Table of ionisation energy, band gap and electron affinity for films with (100) faces that contain sulfur

I ran r2SCAN calculations in VASP 6.6.1 for 8 films with (100) faces that contain sulfur, and the table collects their ionisation energy, band gap and electron affinity. The crystal structures were relaxed with PBEsol before these calculations.

| crystal | crystal structure | film | ionisation energy (eV) | band gap (eV) | electron affinity (eV) |
|---|---|---|---|---|---|
| Mg3TeSeS(100) | Imm2 | 8.5 Å | 5.824 | 2.76 | 3.066 |
| Ag2S(100) | Cmcm | 4.6 Å | 5.677 | 2.36 | 3.312 |
| Cd5SeS4(100) | Imm2 | 8.3 Å | 6.193 | 2.06 | 4.132 |
| CuAgS(100) | Cmcm | 7.8 Å | 5.656 | 1.73 | 3.928 |
| Pb2SeS(100) | P4/nmm | 8.6 Å | 4.657 | 1.28 | 3.376 |
| Sn2SeS(100) | Pmn2_1 | 8.2 Å | 5.259 | 1.21 | 4.051 |
| VBS4(100) | I-4 | 5.0 Å | 6.106 | 0.78 | 5.330 |
| Pb3Te2S(100) | I4/mmm | 11.1 Å | 4.532 | 0.22 | 4.309 |

Band gap ranges from 0.22 eV for Pb3Te2S(100) up to 2.76 eV for Mg3TeSeS(100). Crystals with a larger band gap mostly have a smaller electron affinity, though not in every case. One exception is Cd5SeS4(100): its band gap is larger than that of Pb2SeS(100) (2.06 eV against 1.28 eV), yet its electron affinity is larger (4.132 eV against 3.376 eV).